## A table of volume per atom and density of states near the Fermi level for crystals of three elements

Using GPAW with r2SCAN, I calculated the volume per atom and density of states near the Fermi level of 19 crystals of three elements, and these are the values.

| crystal | volume per atom (Å³) | DOS within 0.2 eV of the Fermi level (states/eV per atom) |
|---|---|---|
| HgPdPb4 (I422) | 26.31 | 0.397 |
| HgSnSe2 (P4/mmm) | 25.22 | 0.223 |
| Ga5GePb2 (P3m1) | 25.10 | 0.399 |
| SrPd2Ge2 (I4/mmm) | 19.96 | 0.524 |
| KCo2As2 (I4/mmm) | 19.17 | 0.407 |
| Zn3AsP (Cmme) | 18.93 | 0.124 |
| SrCo2As2 (I4/mmm) | 18.18 | 0.520 |
| K2AgF4 (I4/mmm) | 17.49 | 0.358 |
| PdPtS2 (P-3m1) | 16.62 | 0.377 |
| Nb6CoCu (Pm-3) | 16.36 | 0.850 |
| Li2PdSb (F-43m) | 16.09 | 0.309 |
| Zr2CS (P6_3/mmc) | 15.47 | 0.198 |
| TiTaSi4 (F222) | 14.26 | 0.246 |
| VSiGe (Fdd2) | 13.58 | 0.509 |
| TiWC (P3m1) | 12.52 | 0.243 |
| LaNiO3 (R-3c) | 11.17 | 0.298 |
| ZrTiN2 (R-3m) | 10.79 | 0.393 |
| VWO4 (I-4m2) | 10.35 | 0.351 |
| Ti3VN4 (Pm-3m) | 9.44 | 0.525 |

At the top of the range in density of states near the Fermi level is Nb6CoCu with 0.850 states/eV per atom, at the bottom Zn3AsP with 0.124 states/eV per atom. Across these crystals, the density of states near the Fermi level shows no clear dependence on the volume per atom. The mean density of states near the Fermi level is 0.592 states/eV per atom for the 3 crystals that contain cobalt and 0.342 states/eV per atom for the remaining ones. For PdPtS2 the volume per atom is 16.62 Å³ and the density of states near the Fermi level 0.377 states/eV per atom. For Nb6CoCu the volume per atom is similar at 16.36 Å³, but the density of states near the Fermi level is clearly different at 0.850 states/eV per atom.